## Transverse speed of sound, phonon-limited electron mobility at 300 K, Young's modulus and effective electron mass of crystals that contain aluminium

The table lists the transverse speed of sound, phonon-limited electron mobility at 300 K, Young's modulus and effective electron mass of 6 crystals that contain aluminium, calculated with r2SCAN in VASP. Mobilities combine HSE06 bands (VASP) with GGA electron–phonon couplings (Quantum ESPRESSO).

| crystal | structure | transverse speed of sound (km/s) | electron mobility at 300 K (cm²/(V s)) | Young's modulus (GPa) | electron mass (mₑ) |
|---|---|---|---|---|---|
| AlInAs2 | I-42d | 2.8 | 3645.65 | 93 | 0.1 |
| AlN | rock salt | 7.7 | 807.89 | 566 | 0.4 |
| Al2PN | Pmc2_1 | 5.1 | 796.16 | 187 | 0.3 |
| InAlN2 | Pmc2_1 | 3.9 | 744.73 | 221 | 0.2 |
| AlP | zinc blende | 4.7 | 551.33 | 131 | 0.3 |
| AlGa2P3 | P3m1 | 4.0 | 324.83 | 138 | 0.4 |

Transverse speed of sound: maximum 7.7 km/s (AlN), minimum 2.8 km/s (AlInAs2). In most cases, the crystal with the larger effective electron mass also has the higher transverse speed of sound. Counterexample: AlGa2P3 and Al2PN. Effective electron mass: 0.4 mₑ and 0.3 mₑ. Transverse speed of sound: 4.0 km/s and 5.1 km/s. So AlGa2P3 has the larger effective electron mass and yet the lower transverse speed of sound. Mean transverse speed of sound: 5.6 km/s for the 3 crystals that contain nitrogen, 3.8 km/s for the rest.